Crystals of four elements: volume per atom, maximum atomic spin moment and density

We calculate the volume per atom, maximum atomic spin moment and density of 13 crystals of four elements with PBE, using the unnamed code, and collect the results in the table below. We take the mean atomic mass from the formula, not from the calculations.

\begin{tabular}{lrrrrr}
\hline
crystal & structure & volume per atom (Å³) & max. spin moment of an atom (μB) & density (g/cm³) & mean atomic mass (u) \\
\hline
DyTlTeSe & R3m & 32.4 & 4.717 & 7.358 & 143.4 \\
LaGdPt2Bi2 & P-4m2 & 27.2 & 6.956 & 11.237 & 184.0 \\
Eu4HgSnS6 & P-3m1 & 25.3 & 6.711 & 6.116 & 93.3 \\
Na3LiFe4S8 & P1 & 22.3 & 3.009 & 2.588 & 34.7 \\
TiPd6Si3Ge3 & P3m1 & 15.9 & 0.591 & 7.938 & 76.0 \\
CoCuAuPt & Pmm2 & 14.3 & 1.972 & 14.938 & 128.6 \\
Ba2YNi4O8 & Cmmm & 13.3 & 0.385 & 6.026 & 48.4 \\
ZrTaAl4Co6 & Pmm2 & 13.0 & 0.610 & 7.790 & 61.1 \\
HfNbV2O8 & P2 & 12.5 & 1.225 & 5.548 & 41.8 \\
Hf2FeAgO6 & R3 & 12.5 & 3.787 & 8.194 & 61.7 \\
ZnCdCu2F8 & Cccm & 12.0 & 0.709 & 5.270 & 38.1 \\
Fe3Co4Ni2Ge3 & P-3m1 & 11.8 & 2.851 & 8.628 & 61.5 \\
NbCr2RuN2 & P4mm & 11.0 & 0.400 & 8.239 & 54.3 \\
\hline
\end{tabular}

CoCuAuPt shows the highest density in the table, at 14.938 g/cm³, while Na3LiFe4S8 has the lowest, at 2.588 g/cm³. Most crystals that have a higher mean atomic mass also show a higher density. The tendency does not hold for DyTlTeSe and Fe3Co4Ni2Ge3. With 143.4 u against 61.5 u, DyTlTeSe has the higher mean atomic mass, yet its density (7.358 g/cm³) is lower than that of Fe3Co4Ni2Ge3 (8.628 g/cm³). With a volume per atom of 32.4 Å³ against 11.8 Å³, DyTlTeSe spreads its mass over more space than Fe3Co4Ni2Ge3 does. That is why it is less dense even with the heavier atoms. Eu4HgSnS6 and NbCr2RuN2 likewise go against it. With 93.3 u, Eu4HgSnS6 has a higher mean atomic mass than NbCr2RuN2 with 54.3 u, yet the density of Eu4HgSnS6 (6.116 g/cm³) is lower than that of NbCr2RuN2 (8.239 g/cm³). A larger volume per atom explains why Eu4HgSnS6 falls behind NbCr2RuN2 in density despite heavier atoms. The volumes per atom are 25.3 Å³ for Eu4HgSnS6 and 11.0 Å³ for NbCr2RuN2. A mean density of 10.452 g/cm³ holds for the 3 crystals that contain cobalt, against 6.851 g/cm³ for the remaining ones. PBE usually gives volumes slightly larger than measured, and so densities slightly too low. Whether all of these crystals can be made remains open, since calculations of this kind do not show it. Some exist only on paper.